The table contains 20 crystals that contain caesium together with their band gap, density and formation energy, which were calculated with PBEsol in VASP.

```
crystal            structure  band gap (eV)  density (g/cm³)  formation energy (eV/atom)
Cs4Au7Sn2               R-3m          0.000             8.97                     -0.3277
CsAuO                 I4/mmm          1.197             7.33                     -0.8717
Cs2LiInI6             P4/mmm          0.000             4.66                     -1.2078
Cs2NaF3                P-3m1          5.454             4.49                     -2.5997
Cs2Se                   Pnma          1.926             4.47                     -1.0872
Cs3CuO              P6_3/mmc          1.530             4.26                     -0.4461
Cs2PO3F                 Pnma          4.604             4.21                     -2.4821
Cs3Bi2Cl9               P321          2.999             4.01                     -1.5329
Cs2HfCl6               Fm-3m          4.101             3.96                     -2.0915
Cs3InBr6               Fm-3m          2.827             3.88                     -1.5371
CsTiCl3     cubic perovskite          0.000             3.81                     -1.6873
CsSrBr3                   Cm          4.186             3.69                     -2.1262
CsBaInP2               P-4m2          0.000             3.66                     -0.3245
Cs4LiNiBr8            P4/mmm          0.000             3.56                     -1.3908
Cs2LiInCl6            P4/mmm          1.008             3.56                     -1.6501
Cs4As3Cl3                 Cm          0.455             3.55                     -1.0658
Cs4Cl3F                Pm-3m          4.454             3.55                     -2.1200
CsS3Br                   R3m          1.427             3.13                     -0.4108
CsNaH2                  R-3m          1.983             3.08                     -0.1187
CsKBa2Na8               P3m1          0.000             1.89                      0.0153
```

No clear relation between density and formation energy could be seen in this table. Cs2NaF3 (4.49 g/cm³) and Cs2Se (4.47 g/cm³) were nearly matched in density, but not in formation energy, where Cs2NaF3 had -2.5997 eV/atom and Cs2Se had -1.0872 eV/atom.

As a rule, PBEsol gives band gaps that are smaller than those measured.